The following table gives calculated values for the band gap and electron affinity of 11 films that contain gallium. The calculations were carried out in CP2K 2026.2 with LDA. The geometry of each crystal was fixed in advance by a relaxation with r2SCAN.

| crystal | crystal structure | film | band gap (eV) | electron affinity (eV) |
|---|---|---|---|---|
| Ga5As3P2(100) | Imm2 | 5.9 Å | 0.31 | 5.0 |
| Al2GaInSb4(010) | Cm | 6.6 Å | 0.15 | 4.8 |
| Al2GaInSbAs3(010) | Cm | 10.4 Å | 0.80 | 4.3 |
| Al2GaInN4(010) | Cm | 8.1 Å | 1.49 | 4.3 |
| AlGa4Sb5(100) | Imm2 | 8.8 Å | 0.66 | 4.1 |
| AlGaInAs3(10-10) | P6_3mc | 7.1 Å | 0.93 | 4.1 |
| AlGaAsP(11-20) | P3m1 | 9.8 Å | 1.38 | 4.0 |
| GaInAsN(11-20) | R3m | 3.6 Å | 1.34 | 4.0 |
| AlGa2In2P5(11-20) | R3m | 4.0 Å | 1.88 | 3.9 |
| GaAlN2(100) | Pca2_1 | 13.6 Å | 2.22 | 3.7 |
| Ga2In3P5(100) | C2 | 13.5 Å | 1.07 | 3.7 |

There is a general tendency for the electron affinity to be smaller where the band gap is larger. Not every crystal fits this picture. For Al2GaInN4(010) the band gap is 1.49 eV, which is larger than the 1.07 eV of Ga2In3P5(100), but for Ga2In3P5(100) the electron affinity is 3.7 eV, and that of Al2GaInN4(010), 4.3 eV, is larger.